# Ionisation energy and electron affinity computed for a set of sheets that contain molybdenum

Using HSE06 in VASP 6.6.1, we computed the ionisation energy and electron affinity of 8 sheets that contain molybdenum. The table summarizes these results. The geometries come from an earlier relaxation with PBE.

```
crystal     ionisation energy (eV)  electron affinity (eV)
WMoTe4                       5.103                   3.624
WMoTe2S2                     5.329                   3.541
MoTeSe                       5.381                   3.758
TiMoTe2Se2                   5.417                   5.024
CrMoGe2Te6                   5.456                   4.579
Mo3Se4S2                     5.897                   3.915
Mo3Se2S4                     6.095                   4.030
CrMoGe2Se6                   6.197                   4.718
```

We observe a positive trend between the electron affinity and the ionisation energy. Exceptions may occur. TiMoTe2Se2 and Mo3Se2S4 run against this trend. TiMoTe2Se2 has the larger electron affinity (5.024 eV against 4.030 eV). Yet its ionisation energy is lower (5.417 eV against 6.095 eV). The 5 crystals that contain tellurium have a mean ionisation energy of 5.337 eV. The remaining crystals average 6.063 eV. The ionisation energy reaches its maximum of 6.197 eV for CrMoGe2Se6. Its minimum, 5.103 eV, belongs to WMoTe4.